### Calculated minimum direct gap and ionisation energy for sheets that contain chlorine

We look at 10 sheets that contain chlorine. Their minimum direct gap and ionisation energy were calculated with PBE+D3(BJ). The code was Quantum ESPRESSO 7.5.

<table>
<tr><th>crystal</th><th>form</th><th>minimum direct gap (eV)</th><th>ionisation energy (eV)</th></tr>
<tr><td>GaTeCl</td><td>3 layers</td><td>2.2</td><td>6.46</td></tr>
<tr><td>LiClO4</td><td>single layer</td><td>6.4</td><td>7.94</td></tr>
<tr><td>CdCl2</td><td>parallel, Cl over Cl</td><td>3.8</td><td>7.98</td></tr>
<tr><td>AlCl3</td><td>3 layers</td><td>5.3</td><td>7.78</td></tr>
<tr><td>AlClO</td><td>3 layers</td><td>6.0</td><td>7.87</td></tr>
<tr><td>AlAgCl4</td><td>4 layers</td><td>3.1</td><td>6.47</td></tr>
<tr><td>LiBiCl4</td><td>3 layers</td><td>3.1</td><td>7.45</td></tr>
<tr><td>Al2PCl</td><td>single layer</td><td>1.8</td><td>6.06</td></tr>
<tr><td>CdHgCl4</td><td>2 layers</td><td>2.6</td><td>7.63</td></tr>
<tr><td>LiGaCl4</td><td>3 layers</td><td>3.3</td><td>7.77</td></tr>
</table>

Ionisation energy and minimum direct gap tend to go together. Where the ionisation energy is higher, the minimum direct gap is usually larger too. Compare CdCl2 with AlClO. CdCl2 has the higher ionisation energy: 7.98 eV against 7.87 eV. Its minimum direct gap is smaller, though: 3.8 eV against 6.0 eV. The ionisation energy of LiClO4 is 7.94 eV. For CdCl2, it is 7.98 eV, nearly the same. But the minimum direct gap values are 6.4 eV and 3.8 eV. The minimum direct gap ranges from 1.8 eV for Al2PCl to 6.4 eV for LiClO4.